# Values of band gap and lattice parameter a for a set of crystals of space group Pm that contain oxygen

Here we have 14 crystals of space group Pm that contain oxygen. For each one the table gives the band gap and lattice parameter a. These are calculated values, from WC runs in SIESTA. With WC, calculated band gaps usually come out below the measured ones. Not all of these crystals may be possible to make. Calculations of this kind do not show it, and some exist only on paper.

```
crystal       band gap (eV)  a (Å)
TiV2WO8                0.00  4.630
ZrHfNb2O8              0.00  5.358
TiNbV2O8               0.00  4.602
Mg2Ge3Sn3O8            0.89  4.305
Mg2Zn5CdO8             1.01  5.659
Ta3VO10                1.05  6.628
Mg2Ge5SnO8             1.07  4.213
Mg3Zn5O8               1.59  5.485
Zr2TiPb3O9             2.30  4.231
ScZn2Al2InO8           2.47  5.640
Zr2HfPb3O9             2.52  4.174
ZrHf2SiO8              2.62  4.653
ZrHfTi2O8              2.86  5.981
ZrHfGe2O8              3.00  5.399
```

In this table, knowing the band gap of a crystal tells you little about its lattice parameter a. The two are not clearly linked. A similar band gap does not mean a similar lattice parameter a. Ta3VO10 and Mg2Ge5SnO8 show this. The band gap is 1.05 eV against 1.07 eV, but the lattice parameter a is 6.628 Å against 4.213 Å. Split the table in two. The 3 crystals that contain vanadium have a mean band gap of 0.35 eV. The others have a mean of 1.85 eV.